For 13 crystals of space group Pm that contain phosphorus, the Debye temperature and longitudinal speed of sound were calculated with PET-MAD-S 1.6 in UPET and are given in the table.

| crystal | elastic Debye temperature (K) | longitudinal speed of sound (km/s) |
|---|---|---|
| Zr4GeP7 | 484.97 | 6.485 |
| AlGa5As3PN2 | 404.26 | 5.626 |
| AlGaPN | 546.63 | 7.216 |
| LuSbPNF2 | 224.39 | 3.788 |
| Al2In2As3P | 312.96 | 4.911 |
| Al2In8SbAs3P6 | 276.06 | 4.590 |
| In4BiSbP2 | 213.71 | 3.769 |
| Ag6AsPSe8 | 167.41 | 3.104 |
| Al4Sb2AsP | 343.94 | 5.342 |
| In8Sb3P5 | 239.98 | 4.140 |
| Al2Ga3In2BP8 | 429.98 | 6.164 |
| Al2Ga2P3N | 531.11 | 7.156 |
| GaIn3P4 | 314.99 | 4.980 |

The order by Debye temperature and the order by longitudinal speed of sound are identical for all crystals. Crystals that contain gallium, 5 in number, have a mean longitudinal speed of sound of 6.228 km/s, while the rest average 4.516 km/s. Of all entries, AlGaPN has the highest longitudinal speed of sound (7.216 km/s) and Ag6AsPSe8 the lowest longitudinal speed of sound (3.104 km/s). Whether all of these crystals can be made is not shown by the calculations. Some exist only on paper.